### Calculated volume per atom and density of crystals of space group Cmcm

The table lists the volume per atom and density of 12 crystals of space group Cmcm, calculated with PET-OMAD-S in UPET 0.3.1. The mean atomic mass column is derived from the formula, not from the calculations.

| crystal | mean atomic mass (u) | volume per atom (Å³) | density (g/cm³) |
|---|---|---|---|
| PbSe | 143 | 28.8 | 8.2 |
| CaAg | 74 | 25.7 | 4.8 |
| CsCu2Cl3 | 61 | 25.6 | 4.0 |
| LaPt | 167 | 24.7 | 11.2 |
| CuSe | 71 | 19.0 | 6.2 |
| Mg3SeS2 | 36 | 18.4 | 3.2 |
| Ag2Au | 138 | 16.7 | 13.6 |
| BaCuO2 | 58 | 16.2 | 6.0 |
| SrCuO2 | 46 | 14.0 | 5.4 |
| ScVO4 | 27 | 12.9 | 3.4 |
| MgTi2O5 | 25 | 11.3 | 3.7 |
| TiPO4 | 24 | 10.6 | 3.7 |

The mean atomic mass and the volume per atom tend to rise together across the table. Compared with CsCu2Cl3, Ag2Au goes against the tendency. Its mean atomic mass is higher (138 u against 61 u), but its volume per atom is smaller (16.7 Å³ against 25.6 Å³).